Crystals of space group C2/m and their calculated net spin moment per atom and band gap on the k-point mesh

For 9 crystals of space group C2/m, the net spin moment per atom and band gap on the k-point mesh were obtained from r2SCAN calculations in VASP 6.6.1 and are collected in the following table. The structures used here were obtained from a preceding relaxation with PBE+U. A gap below 0.1 eV counts as zero. The mean atomic mass is included for reference and is derived from the chemical formula rather than from the calculations. The synthesizability of these crystals cannot be inferred from calculations of this kind, and a number of them exist only on paper.

| crystal | mean atomic mass (u) | net moment per atom (μB) | gap on the k-point mesh (eV) |
|---|---|---|---|
| NaCrS2O8 | 22 | 0.25 | 2.41 |
| ScV2CrO8 | 27 | 0.25 | 2.15 |
| Cs2Na2VO4 | 47 | 0.11 | 1.58 |
| CsKVF5 | 40 | 0.00 | 1.17 |
| CsCo2O3 | 50 | 0.17 | 0.31 |
| KLaMnO3 | 47 | 0.00 | 0.30 |
| Mg2VFe3O8 | 28 | 0.21 | 0.24 |
| Fe2As2O7 | 34 | 0.00 | 0.14 |
| Mn3ZnAg4O8 | 49 | 0.69 | 0.00 |

For the crystals in the table, the mean atomic mass gives no clear indication of the net spin moment per atom.